Table of maximum zone-centre phonon frequencies without LO shift: crystals of two elements

Using VASP 6.6.1 and r2SCAN, the maximum zone-centre phonon frequencies without LO shift were calculated for 18 crystals of two elements. The results are tabulated below. The mean atomic mass given in the table is derived from the composition alone.

```
crystal             mean atomic mass (u)  max. phonon at Γ, no LO shift (cm⁻¹)
LiH (rock salt)                     3.97                                615.98
KBr (rock salt)                    59.50                                117.89
AgH (wurtzite)                     54.44                                975.15
MoC (rock salt)                    53.98                                351.90
LaSi2 (P4_132)                     65.03                                410.12
AlSb (zinc blende)                 74.37                                315.95
LaAl6 (Pm-3m)                      42.97                                593.41
ZrOs (CsCl type)                  140.73                                183.16
Ge3Sn (Cmcm)                       84.15                                267.98
CuRu (P4/mmm)                      82.31                                254.12
LaN (wurtzite)                     76.46                                386.80
HfOs (CsCl type)                  184.36                                154.25
LuIr (CsCl type)                  183.59                                137.84
AgPt3 (Cu3Au type)                173.28                                198.34
YCd (CsCl type)                   100.66                                129.21
AgSn (NiAs type)                  113.29                                183.49
Si5Sn (I-4m2)                      43.19                                482.61
YAu2 (I4/mmm)                     160.95                                166.90
```

Of all entries, AgH shows the highest maximum zone-centre phonon frequency without LO shift (975.15 cm⁻¹). At the other end stands KBr, with 117.89 cm⁻¹. Taken as a whole, the entries with a higher mean atomic mass show a lower maximum zone-centre phonon frequency without LO shift in most cases. The trend does not hold for AgPt3 and KBr. Although the mean atomic mass of AgPt3 is higher (173.28 u compared with 59.50 u), its maximum zone-centre phonon frequency without LO shift of 198.34 cm⁻¹ is higher than the 117.89 cm⁻¹ of KBr. With mean atomic masses of 54.44 u and 53.98 u, AgH and MoC are nearly alike in this respect, but their maximum zone-centre phonon frequencies without LO shift, 975.15 cm⁻¹ and 351.90 cm⁻¹, are clearly apart.